**Mean nearest-neighbour distance, Young's modulus and elastic constant C44 for a set of crystals of space group R-3m**

The table below lists mean nearest-neighbour distance, Young's modulus and elastic constant C44 for 7 crystals of space group R-3m. All values were calculated with SevenNet-0 in SevenNet 0.13.0.

| crystal | mean nearest-neighbour distance (Å) | Young's modulus (GPa) | C44 (GPa) |
|---|---|---|---|
| Zr2SeN | 2.44 | 164 | 61.5 |
| LiSbSe2 | 2.85 | 44 | 16.6 |
| Ni4PtSi10 | 2.34 | 51 | 15.8 |
| Mg2Ni3B | 2.34 | 137 | 36.2 |
| TiCrC2 | 2.07 | 276 | 144.3 |
| CoNi3Pd4 | 2.64 | 140 | 45.1 |
| TiSn3Te8 | 2.85 | 9 | 2.3 |

As a general tendency, the Young's modulus is higher in crystals whose elastic constant C44 is higher. The trend does not hold for LiSbSe2 and Ni4PtSi10. Although LiSbSe2 has the higher elastic constant C44 (16.6 GPa versus 15.8 GPa), its Young's modulus of 44 GPa is lower than the 51 GPa of Ni4PtSi10. At the two ends of the elastic constant C44 range sit TiCrC2, with 144.3 GPa, and TiSn3Te8, with 2.3 GPa.